### Crystals that contain titanium: calculated Grüneisen parameter, bulk modulus, longitudinal speed of sound and Poisson's ratio

We calculated the Grüneisen parameter, bulk modulus, longitudinal speed of sound and Poisson's ratio of 19 crystals that contain titanium with PBEsol in VASP 6.6.1, and the table collects the results.

\begin{tabular}{lrrrrr}
\hline
crystal & structure & Grüneisen parameter at 300 K & bulk modulus (GPa) & longitudinal speed of sound (km/s) & Poisson's ratio \\
\hline
Zr3TiO8 & C222 & 0.29 & 185.4 & 7.22 & 0.3971 \\
Ti2O3 & R-3c & 1.25 & 233.3 & 8.68 & 0.3302 \\
TiMo3 & Cmmm & 1.55 & 231.3 & 6.27 & 0.3217 \\
TiAlN2 & P-4m2 & 0.85 & 200.2 & 9.06 & 0.3170 \\
TiRu6Mo & P4/mmm & 2.47 & 298.2 & 6.60 & 0.2907 \\
ScTi & Pmma & 0.90 & 78.5 & 5.76 & 0.2899 \\
Ti2BeRu & P4/mmm & 1.50 & 178.9 & 6.83 & 0.2898 \\
ScTi3Ru4 & Im-3m & 1.74 & 214.9 & 6.47 & 0.2895 \\
TiCoSi & Pnma & 1.52 & 197.3 & 7.59 & 0.2693 \\
Ti3InN4 & Pm-3m & 2.16 & 258.6 & 8.36 & 0.2683 \\
Hf3TiNi4Sn4 & P-43m & 1.56 & 139.5 & 4.99 & 0.2560 \\
TiGa & P4/mmm & 1.66 & 128.3 & 5.95 & 0.2550 \\
TiNbN2 & P-6m2 & 1.63 & 303.7 & 8.94 & 0.2432 \\
NaTiS2 & R-3m & 1.54 & 67.7 & 6.22 & 0.2422 \\
Lu3TiH8 & Pm-3m & 1.01 & 107.9 & 4.80 & 0.2387 \\
TiO & NiAs type & 2.11 & 250.3 & 9.27 & 0.2134 \\
Ti3AlB & Pm-3m & 1.15 & 137.0 & 8.34 & 0.1957 \\
TiNb2B6 & R-3m & 1.49 & 292.4 & 9.96 & 0.1744 \\
Ti2MoB6 & R-3m & 1.47 & 288.0 & 10.50 & 0.1640 \\
\hline
\end{tabular}

The bulk modulus ranges from 67.7 GPa for NaTiS2 to 303.7 GPa for TiNbN2. A higher bulk modulus tends to go with a higher longitudinal speed of sound in this table. The tendency does not hold for TiRu6Mo and TiAlN2. Although TiRu6Mo has the higher bulk modulus, 298.2 GPa compared with 200.2 GPa, its longitudinal speed of sound of 6.60 km/s is lower than the 9.06 km/s of TiAlN2. A mean bulk modulus of 272.5 GPa holds for the 3 crystals that contain molybdenum, against 185.9 GPa for the rest. The bulk modulus is 233.3 GPa for Ti2O3 and 231.3 GPa for TiMo3, nearly the same. The longitudinal speed of sound, however, is 8.68 km/s for Ti2O3 and 6.27 km/s for TiMo3.